## Computed values for crystals of space group P4/mmm that contain nitrogen: minimum direct gaps

We calculated the minimum direct gaps of 6 crystals of space group P4/mmm that contain nitrogen with GLLB-SC, using GPAW 26.7.0, and the results are listed below. The crystal structures were relaxed beforehand, with PBEsol. Do not count the mean atomic mass among the results. You can work it out from the formula.

\begin{tabular}{lrr}
\hline
crystal & mean atomic mass (u) & minimum direct gap (eV) \\
\hline
Ca6AsPN2 & 37.44 & 2.3 \\
Al2GaInN4 & 36.82 & 3.3 \\
Ca6SbPN2 & 42.12 & 1.9 \\
GaAlN2 & 31.18 & 3.4 \\
Sr6TeCN2 & 69.33 & 1.3 \\
ScAlN2 & 24.99 & 2.3 \\
\hline
\end{tabular}

A rough rule holds in this set. A larger minimum direct gap tends to come with a lower mean atomic mass. Treat it as a tendency only. The trend does not hold for every pair. Compare Al2GaInN4 with ScAlN2. The minimum direct gap of Al2GaInN4 is 3.3 eV, that of ScAlN2 is 2.3 eV. But the mean atomic mass of Al2GaInN4 is higher, at 36.82 u against 24.99 u. In this table, 3 crystals contain aluminium. Their mean minimum direct gap is 3.0 eV. The remaining crystals average 1.8 eV.